We compute the densities of 9 crystals that contain sulfur with PBEsol, using VASP 6.6.1, and collect the results in the table below. We derive the mean atomic mass from each formula, independently of the calculations.

```
crystal	density (g/cm³)	mean atomic mass (u)
Al2Cu3S6 (R3)	3.53	40
GaInS3 (P6_3/mmc)	4.46	56
HfSn3S8 (P-4m2)	5.02	66
GaAg2BiS4 (I-42m)	5.44	78
Ge4SnS5 (R3m)	4.70	57
Cd4SeS3 (Pmm2)	5.06	78
NaAgB2S4 (I422)	3.73	35
Ga2HgS4 (P1)	5.07	67
Zr4Te3SeS4 (R3m)	5.03	80
```

The mean atomic mass and the density follow a common trend: where the mean atomic mass is higher, the density is usually higher too. One exception is Zr4Te3SeS4: its mean atomic mass is higher than that of Ga2HgS4 (80 u against 67 u), yet its density is lower (5.03 g/cm³ against 5.07 g/cm³). GaAg2BiS4 has the highest density in the table (5.44 g/cm³), and Al2Cu3S6 has the lowest density (3.53 g/cm³).